Below are the effective hole mass, effective electron mass and band gap of 7 crystals that contain selenium. They come from vdW-DF2 calculations in SIESTA 5.4.2. All geometries had been optimized with PBE+D3(BJ) before this work.

<table>
<tr><th>crystal</th><th>hole mass (mₑ)</th><th>electron mass (mₑ)</th><th>band gap (eV)</th></tr>
<tr><td>GaInSe2 (Cm)</td><td>0.118</td><td>0.07</td><td>0.374</td></tr>
<tr><td>In3Se2S (Cm)</td><td>0.125</td><td>0.08</td><td>0.374</td></tr>
<tr><td>AlGa2In9Se12 (P31m)</td><td>0.128</td><td>0.08</td><td>0.389</td></tr>
<tr><td>Al2GaIn9Se12 (P31m)</td><td>0.161</td><td>0.09</td><td>0.538</td></tr>
<tr><td>Sn4Se5S3 (Cm)</td><td>0.720</td><td>0.45</td><td>0.609</td></tr>
<tr><td>GaInSeS (Cm)</td><td>0.206</td><td>0.11</td><td>0.685</td></tr>
<tr><td>AlIn3Se4 (P3m1)</td><td>0.193</td><td>0.10</td><td>0.707</td></tr>
</table>

For effective electron mass, Sn4Se5S3 stands at the top with 0.45 mₑ. GaInSe2 stands at the bottom with 0.07 mₑ. Effective hole mass and effective electron mass mostly rise together. A larger effective hole mass usually comes with a larger effective electron mass. The 3 crystals that contain sulfur have a mean effective electron mass of 0.21 mₑ. The others have a mean of 0.09 mₑ.